The table below lists mean nearest-neighbour distance and surface energy for 16 films that contain silicon, all calculated with MACE-MPA-0 in MACE 0.3.16.

\begin{tabular}{lrrrr}
\hline
crystal & crystal structure & film & mean nearest-neighbour distance (Å) & surface energy (J/m²) \\
\hline
SiO2(100) & I4\_1/amd & 3.5 Å & 1.7027 & 0.72 \\
Si2GeC(11-20) & P3m1 & 5.1 Å & 2.0192 & 0.83 \\
Si6GeC(010) & Cm & 7.3 Å & 2.1155 & 1.05 \\
MgSiP2(110) & I-42d & 4.1 Å & 2.2548 & 0.75 \\
Co2NiSi6(10-10) & P-3m1 & 9.8 Å & 2.2852 & 1.64 \\
AlCo2Si2(0001) & P-3m1 & 9.3 Å & 2.2934 & 1.63 \\
CoNiSi4(101) & P4/mmm & 9.3 Å & 2.3027 & 1.33 \\
Ni2SiGe(010) & Pmc2\_1 & 16.9 Å & 2.3079 & 1.86 \\
NiPtSi2(010) & Pmc2\_1 & 17.3 Å & 2.3274 & 1.78 \\
ZrCo2Si2(100) & I4/mmm & 7.4 Å & 2.3339 & 2.34 \\
TiCoSi(10-10) & P-62m & 5.2 Å & 2.3898 & 2.65 \\
BeOs2Si(110) & Heusler & 4.1 Å & 2.4137 & 2.35 \\
TiSi(100) & Pnma & 16.3 Å & 2.4452 & 2.30 \\
CeCu2Si2(100) & I4/mmm & 8.1 Å & 2.5086 & 1.45 \\
ScNbSi2(010) & Pmc2\_1 & 10.4 Å & 2.5153 & 1.89 \\
Ta2Si(101) & I4/mcm & 9.7 Å & 2.5927 & 2.51 \\
\hline
\end{tabular}

At one end of the surface energy range we find TiCoSi(10-10) with 2.65 J/m², and at the other end SiO2(100) with 0.72 J/m². On the whole, the surface energy follows the mean nearest-neighbour distance: a crystal with a larger mean nearest-neighbour distance usually has a higher surface energy. Look at CeCu2Si2(100) and Ni2SiGe(010) to see that the rule is not strict: CeCu2Si2(100) has a larger mean nearest-neighbour distance (2.5086 Å against 2.3079 Å), but a lower surface energy (1.45 J/m² against 1.86 J/m²). Compare MgSiP2(110) and Co2NiSi6(10-10): almost equal in mean nearest-neighbour distance (2.2548 Å against 2.2852 Å), but well apart in surface energy (0.75 J/m² against 1.64 J/m²).